The table below lists the mean nearest-neighbour distance and density of 13 crystals of three elements, as calculated with PET-OMat-S in UPET 0.3.1.

| crystal | mean nearest-neighbour distance (Å) | density (g/cm³) |
|---|---|---|
| ZrTi3O8 (Cmmm) | 1.9790 | 4.452 |
| TaVO4 (I4_1md) | 1.9859 | 7.099 |
| BaNi3O4 (Cmmm) | 2.0155 | 5.235 |
| Y3ReB7 (Cmcm) | 2.0835 | 6.723 |
| NaScO2 (R-3m) | 2.2255 | 3.451 |
| Mo6BC3 (Amm2) | 2.2655 | 9.259 |
| Co3Ni4Ge4 (P3m1) | 2.3669 | 8.568 |
| Mn2Fe5Co3 (P4/mmm) | 2.4484 | 8.280 |
| Ni2Cu2Ir (R-3m) | 2.5301 | 11.909 |
| InCoNi (P3m1) | 2.5693 | 9.271 |
| CoRu2Mo (P-6m2) | 2.6022 | 10.901 |
| HfWSi (Ima2) | 2.6129 | 13.160 |
| AgRhRu2 (P3m1) | 2.6537 | 11.597 |

The table shows a broad tendency for the mean nearest-neighbour distance to follow the density: where the density is higher, the mean nearest-neighbour distance is usually larger too. One departure concerns TaVO4 and NaScO2. With a density of 7.099 g/cm³, TaVO4 exceeds NaScO2 (3.451 g/cm³), while its mean nearest-neighbour distance, at 1.9859 Å, is smaller than that of NaScO2, at 2.2255 Å. Of the crystals in the table, 4 contain oxygen. Their mean density is 5.059 g/cm³, while that of the remaining crystals is 9.963 g/cm³. HfWSi stands at the upper end of the range, with a density of 13.160 g/cm³, and NaScO2 at the lower end, with 3.451 g/cm³.